### Crystals with the zinc-blende structure: band gaps

For 13 crystals with the zinc-blende structure, the table gives the band gaps. These are calculated values, obtained with PBE in FLEUR. The crystal structures used here had been relaxed beforehand with r2SCAN. The mean atomic mass is not a result of the calculations. It follows directly from the formula of each crystal.

| crystal | mean atomic mass (u) | band gap (eV) |
|---|---|---|
| ZnSe | 72.2 | 1.3 |
| PdO | 61.2 | 0.0 |
| HgS | 116.3 | 0.0 |
| SnC | 65.4 | 0.7 |
| InAs | 94.9 | 0.0 |
| AlN | 20.5 | 3.3 |
| BN | 12.4 | 4.5 |
| BAs | 42.9 | 1.2 |
| GaN | 41.9 | 1.8 |
| InS | 73.4 | 0.0 |
| SiGe | 50.4 | 0.6 |
| BP | 20.9 | 1.2 |
| GaSi | 48.9 | 0.0 |

A clear trend appears in BN 4.5 eV, AlN 3.3 eV, GaN 1.8 eV: as one element moves down its group, the band gap goes down at each step. On the whole, the mean atomic mass is lower where the band gap is larger, although this is a tendency and not a strict rule. ZnSe and GaSi go against this. Although ZnSe has the larger band gap of the two (1.3 eV and 0.0 eV), its mean atomic mass of 72.2 u is higher than the 48.9 u of GaSi. The 3 crystals that contain nitrogen have a mean band gap of 3.2 eV, the others one of 0.5 eV.